Crystals that contain zinc: shear modulus, effective electron mass and elastic constant C33

The table below lists the shear modulus, effective electron mass and elastic constant C33 of 9 crystals that contain zinc, calculated with PBE in VASP 6.6.1.

<table>
<tr><th>crystal</th><th>structure</th><th>shear modulus (GPa)</th><th>electron mass (mₑ)</th><th>C33 (GPa)</th></tr>
<tr><td>ZnAl2Se4</td><td>I-4</td><td>24.17</td><td>0.18</td><td>61</td></tr>
<tr><td>MgZnCd2Se4</td><td>I-4</td><td>17.63</td><td>0.11</td><td>62</td></tr>
<tr><td>Zn2SeS</td><td>P-4m2</td><td>30.02</td><td>0.13</td><td>88</td></tr>
<tr><td>Zn4Te3Se</td><td>R3m</td><td>23.50</td><td>0.08</td><td>89</td></tr>
<tr><td>Zn2CdSe3</td><td>P3m1</td><td>21.36</td><td>0.07</td><td>97</td></tr>
<tr><td>ZnCdSeS</td><td>R3m</td><td>21.42</td><td>0.10</td><td>99</td></tr>
<tr><td>Zn2SeS</td><td>P3m1</td><td>29.29</td><td>0.13</td><td>123</td></tr>
<tr><td>Mg3Zn2CdO6</td><td>P3m1</td><td>37.01</td><td>0.29</td><td>168</td></tr>
<tr><td>ZnSiO3</td><td>R32</td><td>79.13</td><td>0.30</td><td>407</td></tr>
</table>

Looking at the effective electron mass, Zn2CdSe3 is at the low end of the table with 0.07 mₑ and ZnSiO3 at the high end with 0.30 mₑ. A higher shear modulus tends to come with a larger effective electron mass in this table. It does not hold for Zn4Te3Se and MgZnCd2Se4. Here the crystal with the higher shear modulus, Zn4Te3Se (23.50 GPa against 17.63 GPa), is also the one whose effective electron mass is smaller (0.08 mₑ against 0.11 mₑ).